Calculated values: change in volume per atom and distance to the site's neighbours of point defects in crystals that contain indium

Listed below are the change in volume per atom and distance to the site's neighbours of 11 point defects in crystals that contain indium. All values were calculated with PET-OMAD-S in UPET.

| crystal | crystal structure | defect | change in volume (%) | mean distance to neighbours (Å) |
|---|---|---|---|---|
| AlInSbP | R3m | 14.3% S | 0.4 | 2.6191 |
| In3AsP2 | P-3m1 | Si-doped, cell of 24 atoms | 0.7 | 2.7782 |
| Ga4In2Au3 | P-3m1 | 6.25% Zn | -0.4 | 2.8733 |
| InAu3 | Pmmn | 25% Cd | -0.6 | 2.9268 |
| InCuSe2 | R3m | 12.5% I | 3.4 | 3.0613 |
| Al3In2AsP4 | Imm2 | 12.5% Si | 1.2 | 2.4867 |
| CuInS2 | I-42d | 12.5% Mo | 1.9 | 2.2916 |
| AlGa2InSb4 | Pmm2 | 12.5% Ge | -2.5 | 2.5384 |
| Al2In2SbAs2P | Pm | 12.5% Si | -0.1 | 2.5242 |
| Ta6In5 | P6_3/mmc | Pb-doped, cell of 44 atoms | 0.2 | 2.9789 |
| ScInN2 | C2 | Sn-doped, cell of 36 atoms | 0.6 | 2.2377 |

The change in volume per atom and the distance to the site's neighbours show no clear relation in this table. Averaged over the 3 crystals that contain antimony, the change in volume per atom is -0.7 %. The remaining crystals average 0.9 %.